# Longitudinal speed of sound, minimum optical phonon frequency, formation energy and Poisson's ratio for a set of crystals that contain magnesium

This table gives calculated longitudinal speed of sound, minimum optical phonon frequency, formation energy and Poisson's ratio for 7 crystals that contain magnesium. The method is MACE-MPA-0, and the calculations were done in MACE 0.3.16.

```
crystal    structure  longitudinal speed of sound (km/s)  min. optical phonon at Γ (cm⁻¹)  formation energy (eV/atom)  Poisson's ratio
MgSnN2          P3m1                               6.189                              115                      -0.302             0.30
Y2Mg3P4        P-43m                               5.550                               95                      -0.706             0.38
MgCdSeS         P3m1                               4.173                               59                      -0.976             0.35
Mg4CdS5          R3m                               5.564                               37                      -1.264             0.35
Mg2ZnCuO4       Amm2                               6.032                               60                      -1.866             0.38
Mg4CdO5         R-3m                               7.537                               90                      -2.466             0.25
Mg4SiSnO8       P2/m                               7.866                              119                      -2.561             0.24
```

In most pairs of crystals, the one with the higher longitudinal speed of sound has the lower Poisson's ratio. Compare Mg2ZnCuO4 with MgCdSeS. With 6.032 km/s against 4.173 km/s, Mg2ZnCuO4 has the higher longitudinal speed of sound. Its Poisson's ratio, however, is higher, at 0.38 against 0.35. The mean longitudinal speed of sound is 7.145 km/s for the 3 crystals that contain oxygen and 5.369 km/s for all others. The longitudinal speed of sound is highest for Mg4SiSnO8, at 7.866 km/s, and lowest for MgCdSeS, at 4.173 km/s.

Such calculations leave open whether every one of these crystals can be made. Some of them exist only on paper.